**Calculated density and mean nearest-neighbour distance of crystals with the rock-salt structure that contain phosphorus**

The following table holds calculated values of the density and mean nearest-neighbour distance for 12 crystals with the rock-salt structure that contain phosphorus. The calculations were done with PET-OMat-S in UPET 0.3.1.

| crystal | density (g/cm³) | mean nearest-neighbour distance (Å) |
|---|---|---|
| ErP | 7.44 | 2.81 |
| GdP | 6.61 | 2.87 |
| TmP | 7.61 | 2.79 |
| YP | 4.36 | 2.84 |
| CoP | 6.04 | 2.31 |
| BP | 3.58 | 2.13 |
| HoP | 7.26 | 2.82 |
| MoP | 6.92 | 2.48 |
| GaP | 4.86 | 2.58 |
| WP | 11.56 | 2.49 |
| DyP | 7.06 | 2.83 |
| LaP | 5.09 | 3.03 |

Within this table, the density gives no clear indication of the mean nearest-neighbour distance. The mean nearest-neighbour distance ranges from 2.13 Å for BP to 3.03 Å for LaP.